The density, band gap, formation energy and effective electron mass of crystals that contain hafnium

Calculations with PBE in VASP give the density, band gap, formation energy and effective electron mass of the 10 crystals that contain hafnium listed below.

| crystal | structure | density (g/cm³) | band gap (eV) | formation energy (eV/atom) | electron mass (mₑ) |
|---|---|---|---|---|---|
| Zr6HfGeO16 | C2 | 6.398 | 4.1 | -3.216 | 1.64 |
| Zr3HfO8 | R-3m | 7.234 | 3.4 | -3.411 | 0.89 |
| HfSnPb2O6 | R3m | 9.276 | 3.0 | -1.999 | 0.36 |
| NaLaHf2O6 | Cmmm | 7.529 | 2.9 | -3.265 | 0.89 |
| Hf2TiPb3O9 | Cm | 9.264 | 2.8 | -2.492 | 1.46 |
| Zr2HfGe3O9 | P-3m1 | 5.483 | 1.9 | -2.232 | 0.58 |
| HfTiO4 | R-3m | 7.903 | 1.5 | -3.104 | 1.06 |
| Sr2HfPbO6 | P4/m | 7.479 | 1.3 | -2.531 | 0.34 |
| Hf3Ge3N8 | Imm2 | 8.394 | 0.8 | -0.660 | 0.21 |
| ZrHf3S8 | P-4m2 | 5.951 | 0.7 | -1.308 | 0.49 |

The band gap ranges from 0.7 eV for ZrHf3S8 to 4.1 eV for Zr6HfGeO16. The band gap and the formation energy tend to move in opposite directions: a larger band gap usually comes with a lower formation energy.

The tendency does not hold for HfSnPb2O6 and HfTiO4. The band gap of HfSnPb2O6 is larger (3.0 eV against 1.5 eV), but its formation energy is higher (-1.999 eV/atom against -3.104 eV/atom). The trend also fails for Zr2HfGe3O9 relative to Sr2HfPbO6. Although its band gap is larger (1.9 eV versus 1.3 eV), Zr2HfGe3O9 has a formation energy of -2.232 eV/atom, which is higher than the -2.531 eV/atom of Sr2HfPbO6.